# Crystals of two elements: calculated density, minimum direct gap and volume per atom

For 11 crystals of two elements, the density, minimum direct gap and volume per atom were calculated with SIESTA at the LDA level. The results are given in the table. The mean atomic mass is not a result of the calculations but follows directly from the chemical formula.

```
crystal,density (g/cm³),mean atomic mass (u),minimum direct gap (eV),volume per atom (Å³)
CuI (R3m),6.1,95.2,1.63,25.977
CuI (wurtzite),6.1,95.2,1.66,25.971
IrP2 (P2_1/c),9.4,84.7,1.58,14.903
Y2Se3 (R-3m),5.1,82.9,2.10,26.816
PbF2 (fluorite),8.2,81.7,4.30,16.475
BaO (NiAs type),6.5,76.7,2.34,19.518
GeAs (C2/m),5.5,73.8,0.19,22.426
MgBr2 (R-3m),4.1,61.4,4.32,25.075
Si9Ge5 (R3m),3.5,44.0,0.88,20.748
BAs (zinc blende),5.2,42.9,3.37,13.561
Mg3P2 (Pn-3m),2.1,27.0,1.19,21.294
```

A tendency is observed for the density to be higher where the mean atomic mass is higher. A departure from this tendency is seen for CuI (R3m) and PbF2. Although the mean atomic mass of CuI (R3m) (95.2 u) is higher than that of PbF2 (81.7 u), its density is lower, at 6.1 g/cm³ against 8.2 g/cm³.

Heavier atoms and a lower density are both found for CuI (R3m) relative to PbF2. The explanation lies in the room the atoms take up: a volume per atom of 25.977 Å³ is obtained for CuI (R3m), compared with 16.475 Å³ for PbF2. With density given by mean atomic mass over volume per atom, the volume difference determines the order. A further exception is observed for Y2Se3 and BaO: the mean atomic mass of Y2Se3 is higher (82.9 u against 76.7 u), but its density is lower than that of BaO (5.1 g/cm³ against 6.5 g/cm³). The lower density of Y2Se3 compared with BaO is obtained despite its heavier atoms. The reason is the volume per atom, which is 26.816 Å³ for Y2Se3 and 19.518 Å³ for BaO. Density being mean atomic mass over volume per atom, the difference in volume decides the result. The density ranges from 2.1 g/cm³ for Mg3P2 to 9.4 g/cm³ for IrP2.

Volumes calculated with LDA are usually slightly smaller than measured ones, so the densities come out slightly too high.